Summary of lattice parameter c and volume per atom for crystals of space group R32

This memo reports the lattice parameter c and volume per atom of 8 crystals of space group R32. All values were calculated with r2SCAN+SOC using the unnamed plane-wave code.

```json
[
  {"crystal": "InAu6Bi5", "c (Å)": 16.6572, "volume per atom (Å³)": 25.227},
  {"crystal": "Au5Sn", "c (Å)": 14.4942, "volume per atom (Å³)": 18.213},
  {"crystal": "InAu5", "c (Å)": 14.6419, "volume per atom (Å³)": 17.919},
  {"crystal": "InAg5", "c (Å)": 14.5011, "volume per atom (Å³)": 17.919},
  {"crystal": "InPd5", "c (Å)": 13.9024, "volume per atom (Å³)": 15.618},
  {"crystal": "Cu5Sn", "c (Å)": 12.9379, "volume per atom (Å³)": 13.131},
  {"crystal": "InCu5", "c (Å)": 12.9596, "volume per atom (Å³)": 13.031},
  {"crystal": "SrSc2NbO6", "c (Å)": 13.8115, "volume per atom (Å³)": 12.745}
]
```

The largest lattice parameter c in the table belongs to InAu6Bi5 (16.6572 Å). The smallest belongs to Cu5Sn (12.9379 Å). The data indicate that lattice parameter c and volume per atom tend to increase together. A larger lattice parameter c is mostly accompanied by a larger volume per atom. This does not hold for SrSc2NbO6 and Cu5Sn. The lattice parameter c is 13.8115 Å for SrSc2NbO6 and 12.9379 Å for Cu5Sn, whereas the volume per atom is 12.745 Å³ for SrSc2NbO6 and 13.131 Å³ for Cu5Sn, so that the volume per atom of SrSc2NbO6 is smaller. A monotonic increase in lattice parameter c is seen down the group in the series InCu5 12.9596 Å, InAg5 14.5011 Å, InAu5 14.6419 Å. Separating the 3 crystals that contain gold from the rest gives mean lattice parameters c of 15.2644 Å and 13.6225 Å, respectively.